Data for crystals of space group C2: band gaps

This table holds calculated band gaps for 19 crystals of space group C2. I ran the calculations in VASP at the LDA level. All calculations start from structures that I relaxed earlier with PBE. The column with the mean atomic mass is taken from the formula, not from the calculations.

```
crystal     band gap (eV)  mean atomic mass (u)
Si3GeC2               0.0                 30.15
ScTaGe2Pb2            0.0                130.93
Hf2CN                 0.0                 95.75
Si3Ge                 0.0                 39.22
TaNbN2                0.5                 75.47
MgZn3Cd2O6            0.5                 45.10
Sn3Se2O4              0.6                 64.23
Sc4Se2SO3             0.7                 41.78
V2MnCdO7              0.7                 34.66
Ge3Se2O4              0.9                 48.87
YSc3AlGaN6            0.9                 33.71
Sc4SeS2O3             0.9                 37.09
Mg2Zn3CdO6            1.1                 37.76
Sb2AsPO10             2.1                 36.39
Si3Se2O4              2.3                 34.02
Si2GeSnO8             3.1                 31.29
Na4ZrCO6              3.3                 24.27
TiSiO4                3.7                 23.32
Si2GeO6               4.4                 24.98
```

- For Si3Se2O4 2.3 eV, Ge3Se2O4 0.9 eV, Sn3Se2O4 0.6 eV, I find the band gap falling with each step down the group.
- I find that a larger band gap usually goes with a lower mean atomic mass here.
- One deviation concerns Ge3Se2O4 and Si3GeC2: with 0.9 eV against 0.0 eV, Ge3Se2O4 has the larger band gap, yet its mean atomic mass, 48.87 u, is higher than the 30.15 u of Si3GeC2.